# Computed lattice parameter c, entropy at 298 K and elastic constant C13 of crystals of the WC type

The following table gives calculated lattice parameter c, entropy at 298 K and elastic constant C13 for 15 crystals of the WC type. The calculations used PBEsol as implemented in VASP.

```
crystal   c (Å)  entropy at 298 K (J/(K·mol of atoms))  C13 (GPa)
VN       2.6235                                     10        146
WC       2.8307                                     16        190
TaN      2.8731                                     17        162
TiS      3.1867                                     19        101
MoP      3.1742                                     20        168
ZrS      3.4285                                     23        111
WSi      3.5035                                     25        207
TiSe     3.3592                                     26         90
VSe      3.2240                                     26         97
LiIr     4.3628                                     27         26
NbAs     3.4722                                     27        144
LiPd     4.1426                                     27         40
ZrTe     3.8566                                     34         89
MgPt     4.2206                                     35        102
AlAg     4.3753                                     36         77
```

The entropy at 298 K ranges from 10 J/(K·mol of atoms) for VN to 36 J/(K·mol of atoms) for AlAg. In most pairs of crystals, the one whose entropy at 298 K is higher also has the larger lattice parameter c. One departure from the trend concerns VSe and ZrS. The entropy at 298 K is 26 J/(K·mol of atoms) for VSe and 23 J/(K·mol of atoms) for ZrS, while the lattice parameter c is 3.2240 Å and 3.4285 Å respectively, so the lattice parameter c of VSe is smaller.